**Crystals of two elements and their maximum atomic spin moments**

The table below lists the maximum atomic spin moments of 10 crystals of two elements, calculated with HSE06 in VASP. All structures had first been relaxed with a separate method, PBEsol. The mean atomic mass is not a calculated result. It follows directly from the formula.

```
crystal    structure  mean atomic mass (u)  max. spin moment of an atom (μB)
GdC        rock salt                  84.6                             6.891
FeNi          P4/mmm                  57.3                             3.037
Gd2O3         P6/mmm                  72.5                             6.849
MnTe       NiAs type                  91.3                             4.285
CoH3       ReO3 type                  15.5                             0.000
MnN        rock salt                  34.5                             3.689
MnTe     zinc blende                  91.3                             4.514
TiF2        fluorite                  28.6                             1.780
CrSe       NiAs type                  65.5                             3.809
CoS2            Pnnm                  41.0                             1.136
```

There is a clear tendency in the table. Crystals whose maximum atomic spin moment is larger usually have a mean atomic mass that is higher. An exception is Gd2O3: its maximum atomic spin moment is larger than that of MnTe (NiAs type) (6.849 μB against 4.285 μB), yet its mean atomic mass is lower (72.5 u against 91.3 u). GdC has the largest maximum atomic spin moment, 6.891 μB, and CoH3 the smallest, 0.000 μB.